## Calculated formation energy and net spin moment per atom for crystals that contain manganese

The table lists the formation energy and net spin moment per atom of 8 crystals that contain manganese, calculated with PBE+rVV10L in VASP 6.6.1. The mean atomic mass is not a result of the calculations but follows from the formula.

```
crystal  structure  formation energy (eV/atom)  net moment per atom (μB)  mean atomic mass (u)
Mn2FeNi     P4/mmm                        0.05                     1.896                 56.10
Mn2FeCo     P4/mmm                        0.04                     1.764                 56.16
MnCo        P4/mmm                       -0.02                     0.000                 56.94
Mn2FePt     P4/mmm                       -0.08                     1.764                 90.20
MnZnNi2       Pmmm                       -0.16                     1.081                 59.43
MnGa4        Im-3m                       -0.19                     0.000                 66.77
MnPd        P4/mmm                       -0.25                     0.000                 80.68
MnPt        P4/mmm                       -0.45                     0.000                125.01
```

In most pairs of crystals, the one with the higher mean atomic mass has the lower formation energy. Compare Mn2FePt with MnGa4: Mn2FePt has the higher mean atomic mass (90.20 u versus 66.77 u) but the higher formation energy (-0.08 eV/atom versus -0.19 eV/atom). The formation energy ranges from -0.45 eV/atom for MnPt to 0.05 eV/atom for Mn2FeNi.